## Calculated density of states near the Fermi level and work function for a set of films with (110) faces that contain silver

The table lists density of states near the Fermi level and work function for 6 films with (110) faces that contain silver, calculated at the PBE level with SIESTA 5.4.2. Structures were relaxed beforehand with PBEsol.

```
crystal       crystal structure    film  DOS within 0.2 eV of the Fermi level (states/eV per atom)  work function (eV)
NiAg(110)             CsCl type  17.0 Å                                                      1.346                4.53
AlCoAg(110)                I4mm   6.1 Å                                                      0.947                4.43
CoAg(110)                P4/nmm   3.9 Å                                                      0.888                4.41
TiAg2Au(110)             P4/mmm   4.8 Å                                                      0.715                4.04
ScAlAg2(110)            Heusler   9.2 Å                                                      0.551                3.63
SrAg2(110)                 Imma   8.0 Å                                                      0.465                2.63
```

Every crystal holds the same rank in density of states near the Fermi level as in work function.